## Comparison of crystals of space group P2_1/m by Debye temperatures

We calculate Debye temperatures for 9 crystals of space group P2_1/m with PET-OMat-S, using UPET 0.3.1, and list them below. Mean atomic masses come from the chemical formulas, not from the calculations.

```
crystal,mean atomic mass (u),elastic Debye temperature (K)
Pt2SiGe,123,264
Pd2SiGe,78,314
Ti2Ni2PtSi,73,325
NiPdSiGe,66,332
AlBiS3,66,258
CoNi2IrSi4,60,435
Ni2SiGe,55,400
TiPdSi2,53,363
Co3NiSi2,49,547
```

- Of all entries, Co3NiSi2 has the highest Debye temperature, 547 K, and AlBiS3 the lowest, 258 K.
- Crystals with a higher mean atomic mass tend to have a lower Debye temperature.
- Exceptions exist, among them Pd2SiGe and AlBiS3. The mean atomic mass of Pd2SiGe is higher (78 u versus 66 u), while its Debye temperature is higher (314 K versus 258 K).
- Of the crystals listed, 5 contain nickel. Their mean Debye temperature is 408 K, that of the others 300 K.
- Down one group, the Debye temperature falls at each step: Ni2SiGe 400 K, Pd2SiGe 314 K, Pt2SiGe 264 K.